### Selected titanium vacancies in crystals that contain nitrogen: calculated density of states near the Fermi level and defect formation energy

Listed below are 9 titanium vacancies in crystals that contain nitrogen with their density of states near the Fermi level and defect formation energy. All values were computed with PBEsol using GPAW 26.7.0.

```
crystal     crystal structure                                              defect  DOS within 0.4 eV of the Fermi level (states/eV per atom)  defect formation energy (eV)
Ti4C3N                  Pm-3m  Ti vacancy (next to 4 C and 2 N), cell of 31 atoms                                                      0.210                         7.308
ZrTiN2                  P-6m2                        Ti vacancy, cell of 35 atoms                                                      0.310                         5.080
Ti3CN2                  P-3m1          Ti vacancy (next to 6 N), cell of 23 atoms                                                      0.241                         4.417
ZrTi2N3                 P-3m1                        Ti vacancy, cell of 23 atoms                                                      0.337                         4.067
Ti2VCN2                  P3m1          Ti vacancy (next to 6 N), cell of 23 atoms                                                      0.349                         3.901
Zr3HfTi2N6              P-3m1                        Ti vacancy, cell of 47 atoms                                                      0.320                         3.817
Zr3Hf2TiN6               P3m1                        Ti vacancy, cell of 47 atoms                                                      0.295                         3.522
Ti3Zn3N                 Fd-3m                        Ti vacancy, cell of 27 atoms                                                      0.670                         3.443
HfTi3N4                P4/mmm          Ti vacancy (site 1 of 2), cell of 31 atoms                                                      0.365                         3.251
```

Crystals with a higher defect formation energy tend to have a lower density of states near the Fermi level. Counter to this, the Ti vacancy in ZrTi2N3 combines a higher defect formation energy than the Ti vacancy in Zr3Hf2TiN6 (4.067 eV against 3.522 eV) with a higher density of states near the Fermi level (0.337 states/eV per atom against 0.295 states/eV per atom). The 3 crystals that contain carbon have a mean defect formation energy of 5.209 eV, the remaining ones 3.863 eV. Of the crystals listed, the Ti vacancy in Ti4C3N has the highest defect formation energy (7.308 eV) and the Ti vacancy in HfTi3N4 the lowest (3.251 eV).